# Minimum direct gaps across crystals that contain oxygen

The table below lists minimum direct gaps for 8 crystals that contain oxygen. These are calculated values, obtained with PBE0@PBE using GPAW. The atomic positions and cell shapes were taken from a prior PBEsol relaxation. The average atomic mass is just a consequence of the composition, so it is not an output of the calculations.

| crystal | structure | minimum direct gap (eV) | mean atomic mass (u) |
|---|---|---|---|
| ZnSnO3 | R3c | 3.807 | 46.42 |
| SiGeSn2O8 | I-4 | 4.096 | 38.84 |
| ZnCdMo2O8 | P2 | 4.760 | 41.47 |
| In2Ge2O7 | Fd-3m | 3.783 | 44.26 |
| Na6WSnO8 | P2 | 5.227 | 35.53 |
| KCaNbSnO6 | F-43m | 6.245 | 38.68 |
| WBi2O6 | Aea2 | 3.832 | 77.53 |
| HfSi2SnO8 | I-4m2 | 5.521 | 40.11 |

The mean atomic mass and the minimum direct gap broadly run in opposite directions here. A higher mean atomic mass usually means a smaller minimum direct gap, though not in every case. An example that does not fit is WBi2O6 against In2Ge2O7: 77.53 u against 44.26 u in mean atomic mass, but 3.832 eV against 3.783 eV in minimum direct gap, so the minimum direct gap of WBi2O6 is larger. Among the crystals, 5 contain tin. Their average minimum direct gap is 4.979 eV, against 4.125 eV for the rest of the table. The minimum direct gap is largest for KCaNbSnO6, with 6.245 eV, and smallest for In2Ge2O7, with 3.783 eV. SiGeSn2O8 and KCaNbSnO6 have nearly the same mean atomic mass (38.84 u and 38.68 u), but their minimum direct gaps differ clearly, at 4.096 eV and 6.245 eV.